**Crystals of space group P4/mbm and their calculated net spin moment per atom outside the frozen 4f shells, volume per atom and formation energy**

The table below contains 11 crystals of space group P4/mbm, together with their net spin moment per atom outside the frozen 4f shells, volume per atom and formation energy as calculated in VASP with PBE.

| crystal | net moment per atom, without frozen 4f (μB) | volume per atom (Å³) | formation energy (eV/atom) |
|---|---|---|---|
| Dy9Fe2P4 | 0.073 | 22.0 | -0.815 |
| Tm2Ni2Sn | 0.000 | 19.2 | -0.617 |
| Ho2InNi2 | 0.000 | 19.7 | -0.525 |
| Tb2InNi2 | 0.000 | 20.2 | -0.509 |
| Pr2CdNi2 | 0.000 | 22.1 | -0.346 |
| Ho2Co3Si10 | 0.000 | 14.9 | -0.298 |
| DyIn2Ni9 | 0.121 | 13.6 | -0.221 |
| LiTb2Co5B2 | 0.000 | 12.7 | -0.186 |
| Tb2CdFe2 | 0.680 | 20.9 | -0.066 |
| Dy2ScFe2 | 0.432 | 21.1 | 0.012 |
| Tb2MgMn2 | 1.034 | 22.6 | 0.125 |

In most cases, the crystals with a higher formation energy are also those with a larger net spin moment per atom outside the frozen 4f shells. An exception is found in Pr2CdNi2 and Dy9Fe2P4: although the formation energy of Pr2CdNi2 is higher (-0.346 eV/atom against -0.815 eV/atom), its net spin moment per atom outside the frozen 4f shells is smaller than that of Dy9Fe2P4 (0.000 μB against 0.073 μB). The highest formation energy in the table belongs to Tb2MgMn2, at 0.125 eV/atom, and the lowest to Dy9Fe2P4, at -0.815 eV/atom.